**Density and mean nearest-neighbour distance of crystals of four elements**

We calculate the density and mean nearest-neighbour distance of 13 crystals of four elements with PET-MAD-S 1.6, running UPET 0.3.1, and collect the results in this table. The mean atomic mass does not come from the calculations. It follows directly from the formula.

```json
[
  {"crystal": "SnPbTeS", "structure": "R3m", "density (g/cm³)": 6.8, "mean atomic mass (u)": 121.39, "mean nearest-neighbour distance (Å)": 3.018},
  {"crystal": "SnSb2P2I2", "structure": "R3m", "density (g/cm³)": 5.5, "mean atomic mass (u)": 96.85, "mean nearest-neighbour distance (Å)": 2.860},
  {"crystal": "Ba2HCl2F", "structure": "P-4m2", "density (g/cm³)": 4.3, "mean atomic mass (u)": 60.93, "mean nearest-neighbour distance (Å)": 2.843},
  {"crystal": "In4Sb2AsP", "structure": "P222", "density (g/cm³)": 5.5, "mean atomic mass (u)": 101.09, "mean nearest-neighbour distance (Å)": 2.671},
  {"crystal": "MgHg2SeS2", "structure": "I-4m2", "density (g/cm³)": 6.0, "mean atomic mass (u)": 94.76, "mean nearest-neighbour distance (Å)": 2.538},
  {"crystal": "Au4Pb2SbP3", "structure": "Cm", "density (g/cm³)": 10.0, "mean atomic mass (u)": 141.70, "mean nearest-neighbour distance (Å)": 2.454},
  {"crystal": "Al2Ga3As2P3", "structure": "Imm2", "density (g/cm³)": 3.9, "mean atomic mass (u)": 50.59, "mean nearest-neighbour distance (Å)": 2.389},
  {"crystal": "YGa2InN4", "structure": "Pmmm", "density (g/cm³)": 7.1, "mean atomic mass (u)": 49.90, "mean nearest-neighbour distance (Å)": 2.243},
  {"crystal": "SrYGaO4", "structure": "I4mm", "density (g/cm³)": 5.9, "mean atomic mass (u)": 44.32, "mean nearest-neighbour distance (Å)": 2.061},
  {"crystal": "Al2GaInN4", "structure": "I-42m", "density (g/cm³)": 5.2, "mean atomic mass (u)": 36.82, "mean nearest-neighbour distance (Å)": 1.943},
  {"crystal": "MgAlGaO4", "structure": "R3m", "density (g/cm³)": 4.3, "mean atomic mass (u)": 26.43, "mean nearest-neighbour distance (Å)": 1.925},
  {"crystal": "Li2TaVO6", "structure": "R3", "density (g/cm³)": 5.7, "mean atomic mass (u)": 34.18, "mean nearest-neighbour distance (Å)": 1.846},
  {"crystal": "MgCdC2O6", "structure": "R-3", "density (g/cm³)": 4.1, "mean atomic mass (u)": 25.67, "mean nearest-neighbour distance (Å)": 1.467}
]
```

In most cases, a crystal whose mean atomic mass is higher also has a larger mean nearest-neighbour distance. Compare Au4Pb2SbP3 with SnSb2P2I2: Au4Pb2SbP3 has a higher mean atomic mass (141.70 u against 96.85 u), and still its mean nearest-neighbour distance is smaller (2.454 Å against 2.860 Å). The table's largest mean nearest-neighbour distance belongs to SnPbTeS (3.018 Å), its smallest to MgCdC2O6 (1.467 Å).